This table gives computed minimum optical phonon frequency, band gap and maximum zone-centre phonon frequency without LO shift for 7 crystals that contain gallium. The calculations used PBEsol as implemented in Quantum ESPRESSO.

| crystal | structure | min. optical phonon at Γ (cm⁻¹) | band gap (eV) | max. phonon at Γ, no LO shift (cm⁻¹) |
|---|---|---|---|---|
| NbGaO4 | Cmmm | 47 | 1.6 | 800.8 |
| NbGaC2 | P6_3mc | 82 | 0.2 | 772.6 |
| Ga3InN4 | P3m1 | 76 | 0.7 | 708.5 |
| YGa2N3 | Immm | −250 | 1.0 | 596.7 |
| GaCd3N | Pm-3m | −35 | 0.0 | 369.8 |
| AlGaIn2Sb4 | P3m1 | 27 | 0.0 | 307.6 |
| HfGaAu2 | Heusler | 88 | 0.0 | 120.9 |

A larger band gap usually goes with a higher maximum zone-centre phonon frequency without LO shift in this set. YGa2N3 and NbGaC2 form an exception. YGa2N3 leads in band gap, with 1.0 eV against 0.2 eV. Its maximum zone-centre phonon frequency without LO shift is lower nonetheless, with 596.7 cm⁻¹ against 772.6 cm⁻¹. The phonon frequencies are tabulated below. A negative value represents an imaginary mode. Such a mode means the structure is not stable in this form.